We calculated the longitudinal speed of sound, volume per atom and transverse speed of sound of 12 crystals that contain oxygen with MACE-MPA-0, using MACE. The results are listed below. No calculation is needed for the mean atomic mass, since the formula determines it.

```
crystal            mean atomic mass (u)  longitudinal speed of sound (km/s)  volume per atom (Å³)  transverse speed of sound (km/s)
Al3InO6 (R-3)                     29.18                                 8.3                  9.79                             4.535
Sr2HfTiO6 (P4mm)                  49.76                                 6.3                 13.38                             3.630
BPS3O (P1)                        25.66                                 5.7                 17.55                             3.445
Ir3O8 (Cmmm)                      64.06                                 6.3                 11.43                             3.201
AlGaIn2O6 (Imm2)                  42.23                                 5.9                 16.33                             2.985
KHf2BiO6 (P4/mmm)                 70.11                                 5.5                 14.07                             2.797
Y2TeO6 (R-3)                      44.60                                 3.9                 17.66                             2.710
NbAlO4 (Pmma)                     30.65                                 4.7                 13.58                             2.620
MgMoPb2O6 (C2/m)                  63.06                                 5.0                 13.10                             2.600
WPbO5 (Pm)                        67.29                                 4.4                 14.47                             2.485
Li2NbVO6 (Amm2)                   25.37                                 5.3                 13.98                             2.377
In2CdGeO6 (P-6m2)                 51.07                                 4.4                 13.82                             2.116
```

Of all entries, Al3InO6 has the highest transverse speed of sound (4.535 km/s) and In2CdGeO6 the lowest transverse speed of sound (2.116 km/s). The transverse speed of sound and the longitudinal speed of sound tend to rise together: a higher transverse speed of sound usually comes with a higher longitudinal speed of sound. Y2TeO6 and Li2NbVO6 go against this tendency. Y2TeO6 has the higher transverse speed of sound (2.710 km/s against 2.377 km/s), yet its longitudinal speed of sound is lower: 3.9 km/s against 5.3 km/s.